Crystals that contain nitrogen: maximum zone-centre phonon frequency without LO shift and mean nearest-neighbour distance

For 14 crystals that contain nitrogen, the maximum zone-centre phonon frequency without LO shift and mean nearest-neighbour distance below were calculated with r2SCAN in VASP.

| crystal | structure | max. phonon at Γ, no LO shift (cm⁻¹) | mean nearest-neighbour distance (Å) |
|---|---|---|---|
| AuCSN | P6_3mc | 2231.00 | 1.51 |
| GaBN2 | P3m1 | 1055.53 | 1.65 |
| Sc5AlN6 | P4/mmm | 807.45 | 2.16 |
| GaAlN2 | I-42d | 729.93 | 1.90 |
| YGa2N3 | Immm | 613.11 | 2.13 |
| LuSc3N4 | P-43m | 612.66 | 2.13 |
| Y3Sc2InN6 | P-3m1 | 610.52 | 2.35 |
| MoN | P6_3/mmc | 599.47 | 2.16 |
| AlInAsN | Pmm2 | 594.51 | 2.14 |
| TiNbCN | P4/mmm | 584.18 | 2.18 |
| GaSb5As2N4 | P31m | 578.52 | 2.18 |
| LuMgNO | P4/mmm | 544.59 | 2.23 |
| Mg2CdN2 | P-3m1 | 513.20 | 2.18 |
| InN | rock salt | 288.00 | 2.33 |

Mean nearest-neighbour distance and maximum zone-centre phonon frequency without LO shift mostly move in opposite directions here. Y3Sc2InN6 runs against this: its mean nearest-neighbour distance is larger than that of GaSb5As2N4 (2.35 Å against 2.18 Å), but its maximum zone-centre phonon frequency without LO shift is higher (610.52 cm⁻¹ against 578.52 cm⁻¹). Another pair runs against the tendency: Sc5AlN6 has the larger mean nearest-neighbour distance (2.16 Å, against 2.13 Å for LuSc3N4) but the higher maximum zone-centre phonon frequency without LO shift (807.45 cm⁻¹, against 612.66 cm⁻¹). The maximum zone-centre phonon frequency without LO shift ranges from 288.00 cm⁻¹ for InN to 2231.00 cm⁻¹ for AuCSN.

That a crystal appears here does not mean it can be made. Some exist only on paper, and these calculations do not decide the question.